## Change in volume per atom and maximum gap near the Fermi level of point defects in crystals that contain cadmium

The table lists the change in volume per atom and maximum gap near the Fermi level of 7 point defects in crystals that contain cadmium, calculated with r2SCAN in VASP.

| crystal | crystal structure | defect | change in volume (%) | max. gap near the Fermi level (eV) |
|---|---|---|---|---|
| Cd3Hg2Te5 | I-4m2 | 20% As | -4.745 | 0.261 |
| CdP2 | Pna2_1 | Zn-doped, cell of 24 atoms | -2.129 | 1.580 |
| MgZn3Cd4O8 | Pm | 12.5% Ga | -1.740 | 0.699 |
| Cd2HgS3 | I-4m2 | Au-doped, cell of 30 atoms | -1.058 | 0.676 |
| MgCdTe2 | R3m | As-doped, +0.75% biaxial strain in the (0001) plane, cell of 28 atoms | -0.845 | 1.702 |
| CdS | zinc blende | 6.25% I | 3.549 | 1.475 |
| Zn2CdO3 | R3 | Cl-doped, cell of 24 atoms | 6.720 | 0.610 |

Neither a rising nor a falling trend of the maximum gap near the Fermi level with the change in volume per atom can be identified in these data. With 1.702 eV, As-doped MgCdTe2 has the largest maximum gap near the Fermi level of all entries, whereas the maximum gap near the Fermi level of Cd3Hg2Te5 with 20% As, 0.261 eV, is the smallest.